Calculated density, elastic constant C33, bulk modulus and lattice parameter a for crystals of space group P-4m2 that contain phosphorus

The table lists density, elastic constant C33, bulk modulus and lattice parameter a for 13 crystals of space group P-4m2 that contain phosphorus. All values were calculated with GFN1-xTB in tblite.

| crystal | density (g/cm³) | C33 (GPa) | bulk modulus (GPa) | a (Å) |
|---|---|---|---|---|
| AlInP2 | 3.6 | 90 | 69.53 | 4.0777 |
| GaInAsP | 4.9 | 91 | 66.34 | 4.1122 |
| Al2AsP | 3.1 | 98 | 69.10 | 3.9325 |
| Ga2AsP | 4.4 | 94 | 62.74 | 4.0351 |
| In6AsP5 | 4.7 | 86 | 65.13 | 4.2342 |
| AlIn3P4 | 4.1 | 89 | 69.71 | 4.1672 |
| AlIn5P6 | 4.3 | 89 | 69.07 | 4.1900 |
| GaInP2 | 4.3 | 103 | 72.08 | 4.0701 |
| AlGaIn2P4 | 3.9 | 97 | 71.88 | 4.0751 |
| In2AsP | 5.1 | 77 | 60.31 | 4.2568 |
| Al4As3P | 3.5 | 95 | 68.65 | 3.9368 |
| Al6AsP5 | 2.5 | 101 | 69.45 | 3.9325 |
| GaAlP2 | 3.0 | 103 | 69.39 | 3.9617 |

Along Al2AsP 3.9325 Å, Ga2AsP 4.0351 Å, In2AsP 4.2568 Å, one element moves down a group. The lattice parameter a goes up without a break. The trend is negative. A larger lattice parameter a usually comes with a lower elastic constant C33. The trend fails for GaInP2 and Al4As3P. By lattice parameter a, GaInP2 is ahead: 4.0701 Å against 3.9368 Å. By elastic constant C33, the result is higher for GaInP2: 103 GPa against 95 GPa. Split the table by whether the crystals contain indium. The 8 that do average 4.1479 Å in lattice parameter a. The rest average 3.9597 Å.